For 16 crystals that contain scandium, we calculated the maximum zone-centre phonon frequencies without LO shift with PBEsol, using VASP, and gathered the results in the table. The mean atomic mass is simply worked out from the formula, not calculated like the other properties.

```
crystal    structure  mean atomic mass (u)  max. phonon at Γ, no LO shift (cm⁻¹)
Mg2ScTa         Pmm2                  68.6                                   309
Sc4AlN5         R-3m                  27.7                                   689
YSc2InN4        Pmm2                  43.7                                   591
ScS        rock salt                  38.5                                   325
ScPt2Sn      Heusler                 138.5                                   211
ScSb       rock salt                  83.4                                   221
Y2ScAlN4        P4mm                  38.2                                   786
Sc2GaInS6         Cm                  46.7                                   404
ScBN2          P-4m2                  20.9                                   785
BaScSiH        P-6m2                  52.8                                   755
Sc2CuSn        F-43m                  68.0                                   199
Sc2O3            R-3                  27.6                                   647
Sc4InN5         C2/m                  36.5                                   594
ScAlB2N4       P-42m                  18.7                                   865
NaScTe2       I4/mcm                  80.8                                   259
YSc4N5          R-3m                  33.9                                   624
```

Here mean atomic mass and maximum zone-centre phonon frequency without LO shift pull in opposite directions. Where the mean atomic mass is higher, the maximum zone-centre phonon frequency without LO shift is usually lower. Y2ScAlN4 and Sc2O3 go against this trend. Y2ScAlN4 has the higher mean atomic mass (38.2 u against 27.6 u), yet its maximum zone-centre phonon frequency without LO shift is higher, at 786 cm⁻¹ against 647 cm⁻¹. With 38.5 u and 38.2 u, ScS and Y2ScAlN4 are almost twins in mean atomic mass. Their maximum zone-centre phonon frequency without LO shift is another matter: 325 cm⁻¹ for ScS, 786 cm⁻¹ for Y2ScAlN4.